### Computed band gaps for crystals that contain indium

The following table gives band gaps for 6 crystals that contain indium. The values were obtained with PBEsol+D3, as implemented in PySCF 2.15.1. Before these calculations, all structures had been relaxed with PBE+D3(BJ). The mean atomic mass is not a calculated result but follows directly from the formula.

```
crystal  structure  band gap (eV)  mean atomic mass (u)
InS       P6_3/mmc           0.66                    73
In2SeS      P2_1/m           0.60                    85
In3Se2S         Cm           0.33                    89
In4Se3S       P3m1           0.28                    91
In4Se3S         Cm           0.24                    91
InSe           R3m           0.19                    97
```

The largest band gap belongs to InS (0.66 eV). The smallest belongs to InSe (0.19 eV). Crystals with a higher mean atomic mass mostly have a smaller band gap.